### Computed density, Drude plasma energy and basal-plane phonon-limited resistivity at 300 K for crystals that contain hafnium

Each row is one of 8 crystals that contain hafnium, with its density, Drude plasma energy and basal-plane phonon-limited resistivity at 300 K as calculated with PBEsol in the unnamed code.

| crystal | structure | density (g/cm³) | Drude plasma energy (eV) | basal-plane phonon-limited resistivity at 300 K (μΩ cm) |
|---|---|---|---|---|
| HfTiGe2 | P4/mmm | 8.5 | 2.477 | 43 |
| Hf2Si | I4/mcm | 11.7 | 3.617 | 34 |
| Hf2Al3Ir | R-3m | 10.6 | 3.939 | 34 |
| Hf2CN | P-3m1 | 13.4 | 4.561 | 32 |
| HfNiRuSi2 | I-4m2 | 9.3 | 4.661 | 26 |
| Hf2CN | R3m | 10.7 | 4.265 | 16 |
| Hf2Pd | I4/mmm | 13.6 | 4.721 | 15 |
| Hf2CO | R-3m | 13.4 | 6.047 | 13 |

On the whole, Drude plasma energy and basal-plane phonon-limited resistivity at 300 K pull in opposite directions, in the sense that crystals whose Drude plasma energy is higher mostly have a lower basal-plane phonon-limited resistivity at 300 K. Not every pair fits. With 4.561 eV, Hf2CN (P-3m1) has a higher Drude plasma energy than Hf2CN (R3m) (4.265 eV), and still its basal-plane phonon-limited resistivity at 300 K of 32 μΩ cm is higher than that of Hf2CN (R3m), 16 μΩ cm. If we take just the 3 crystals that contain carbon, their Drude plasma energy averages 4.958 eV, against 3.883 eV for the other crystals. If we look down the Drude plasma energy column, Hf2CO has the highest Drude plasma energy, 6.047 eV, while HfTiGe2 has the lowest Drude plasma energy, 2.477 eV.